### Calculated mean nearest-neighbour distance and surface energy for films that contain lanthanum

The table lists the mean nearest-neighbour distance and surface energy of 8 films that contain lanthanum, calculated with LDA in VASP 6.6.1.

| crystal | crystal structure | film | mean nearest-neighbour distance (Å) | surface energy (J/m²) |
|---|---|---|---|---|
| LaNiBN(100) | P4/nmm | 3.7 Å | 1.81 | 1.8 |
| LaRhO3(100) | Pnma | 8.6 Å | 2.06 | 1.7 |
| LaYO3(010) | P2_1/m | 7.5 Å | 2.20 | 1.4 |
| LaYSc2O6(010) | Cm | 3.4 Å | 2.01 | 1.3 |
| LaY(11-20) | WC type | 10.7 Å | 3.40 | 1.0 |
| La3Sc(0001) | P6_3/mmc | 14.2 Å | 3.37 | 1.0 |
| LaPd2Sb2(100) | P4/nmm | 4.6 Å | 2.69 | 0.9 |
| LaLuN2(110) | P4/mmm | 12.4 Å | 2.36 | 0.6 |

In most of the table, where the mean nearest-neighbour distance is larger, the surface energy is lower. Compare LaY(11-20) (mean nearest-neighbour distance 3.40 Å, surface energy 1.0 J/m²) with LaLuN2(110) (mean nearest-neighbour distance 2.36 Å, surface energy 0.6 J/m²). The mean nearest-neighbour distance is larger for LaY(11-20), but the surface energy is higher, contrary to the tendency. Of the crystals listed, LaY(11-20) has the largest mean nearest-neighbour distance, 3.40 Å, and LaNiBN(100) has the smallest, 1.81 Å.